The table lists the ionisation energy and electron affinity of 6 films that contain silicon, as calculated with WC in GPAW. Before these calculations, the structures were relaxed with PBEsol.

```
crystal       crystal structure              film  ionisation energy (eV)  electron affinity (eV)
Si5Sn(010)                 Imm2  17.8 Å, H-capped                   4.174                    3.68
SiGe(110)           zinc blende   7.9 Å, H-capped                   4.479                    3.23
SiC2(11-20)               P-3m1             4.4 Å                   4.623                    4.45
Si2Sn(100)             I4_1/amd   4.1 Å, H-capped                   4.714                    3.47
Si4GeC(110)                 P-1            13.8 Å                   4.848                    4.78
Si2GeN4(010)             P2_1/m             4.4 Å                   5.825                    5.15
```

Crystals with a larger electron affinity tend to have a higher ionisation energy as well. One exception concerns Si5Sn(010) and SiGe(110). The electron affinity is larger for Si5Sn(010) (3.68 eV) than for SiGe(110) (3.23 eV), while the ionisation energy of Si5Sn(010), at 4.174 eV, is lower than that of SiGe(110), at 4.479 eV.